Crystals of space group Amm2 compared by Debye temperature, Poisson's ratio and volume per atom

The table below lists the Debye temperature, Poisson's ratio and volume per atom of 7 crystals of space group Amm2, all calculated with PET-MAD-S 1.6 in UPET. These results do not show whether each crystal can be made. Some of them exist only on paper so far.

\begin{tabular}{lrrr}
\hline
crystal & elastic Debye temperature (K) & Poisson's ratio & volume per atom (Å³) \\
\hline
In4As3P & 238 & 0.31 & 27.726 \\
SrCa3Zn2P4 & 268 & 0.32 & 26.792 \\
Al4SbAsP2 & 397 & 0.26 & 23.231 \\
Al4As3P & 413 & 0.25 & 22.314 \\
Ga4As3P & 341 & 0.24 & 22.157 \\
WMoS3O & 451 & 0.31 & 16.209 \\
Nb6Si2CN3 & 510 & 0.30 & 13.011 \\
\hline
\end{tabular}

- Looking down the Debye temperature column, the largest value belongs to Nb6Si2CN3 (510 K) and the smallest to In4As3P (238 K).
- As a rule of thumb, the Debye temperature tends to be lower where the volume per atom is larger. There are exceptions.
- Al4SbAsP2 goes against this: its volume per atom is larger than that of Ga4As3P (23.231 Å³ against 22.157 Å³), yet its Debye temperature is higher (397 K against 341 K).
- The series Al4As3P 413 K, Ga4As3P 341 K, In4As3P 238 K changes only one element, each time to the next one down the group, and the Debye temperature goes down every time.